Crystals that contain tin: maximum zone-centre phonon frequency without LO shift and mean nearest-neighbour distance

The maximum zone-centre phonon frequency without LO shift and mean nearest-neighbour distance of 10 crystals that contain tin are given in the table below. None of these values is measured: each was calculated with PBEsol in VASP.

```
crystal	max. phonon at Γ, no LO shift (cm⁻¹)	mean nearest-neighbour distance (Å)
Zr2SiSnO8 (Pmmm)	841.23	1.96
ZrSnPb2O6 (P4/mmm)	751.05	2.21
SnPbC2 (P3m1)	624.43	2.21
ZnSnN2 (P3m1)	617.04	2.04
ZnSnO2 (Pm)	492.53	2.01
Si4Ge5Sn (I-4m2)	393.95	2.43
BaSrSn2S6 (Imm2)	337.03	2.64
Li2Sn (antifluorite)	284.01	2.80
CaLiSn2 (F-43m)	235.78	3.21
Sr2Sn (Pnma)	139.52	3.35
```

The data suggest that the mean nearest-neighbour distance tends to decrease as the maximum zone-centre phonon frequency without LO shift increases, even if not every crystal follows this. ZrSnPb2O6 goes against this. Its maximum zone-centre phonon frequency without LO shift is higher than that of ZnSnO2 (751.05 cm⁻¹ against 492.53 cm⁻¹), yet its mean nearest-neighbour distance is larger (2.21 Å against 2.01 Å). Sr2Sn comes out with the largest mean nearest-neighbour distance in the table, 3.35 Å, whilst Zr2SiSnO8 has the smallest mean nearest-neighbour distance, 1.96 Å.